Computed work function and density of states near the Fermi level of films with (100) faces

Let's look at 7 films with (100) faces. We use GPAW 26.7.0 with local orbitals with PBEsol to calculate their work function and density of states near the Fermi level, and the table sums them up. Before these calculations, we relax the crystal structures with a different method, PBE.

\begin{tabular}{lrrrr}
\hline
crystal & crystal structure & film & work function (eV) & DOS within 0.2 eV of the Fermi level (states/eV per atom) \\
\hline
BaSn(100) & Cmcm & 8.1 Å & 3.12 & 1.1 \\
Hf2TiNbSi4(100) & – & 7 Å, Nb at the surface & 4.02 & 0.7 \\
Hf2TiVSi4(100) & – & 7 Å, V at the surface & 4.07 & 0.7 \\
HfTiSi2(100) & – & 7 Å, Ti at the surface & 3.84 & 0.6 \\
Pt2SiGe(100) & Pmn2\_1 & 7.3 Å & 4.86 & 0.4 \\
HfIrSi2(100) & Pmn2\_1 & 12.1 Å & 4.55 & 0.4 \\
In5Bi3Sb2(100) & – & 12 Å, Sb at the surface & 4.25 & 0.4 \\
\hline
\end{tabular}

Of all these crystals, BaSn(100) shows the smallest work function at 3.12 eV, while Pt2SiGe(100) reaches 4.86 eV, the largest work function here. The table shows a clear tendency. Crystals whose work function is larger mostly have a density of states near the Fermi level that is lower. Take Hf2TiVSi4(100) and HfTiSi2(100). The work function of Hf2TiVSi4(100) is larger, 4.07 eV against 3.84 eV, but its density of states near the Fermi level, 0.7 states/eV per atom, is higher than that of HfTiSi2(100), 0.6 states/eV per atom.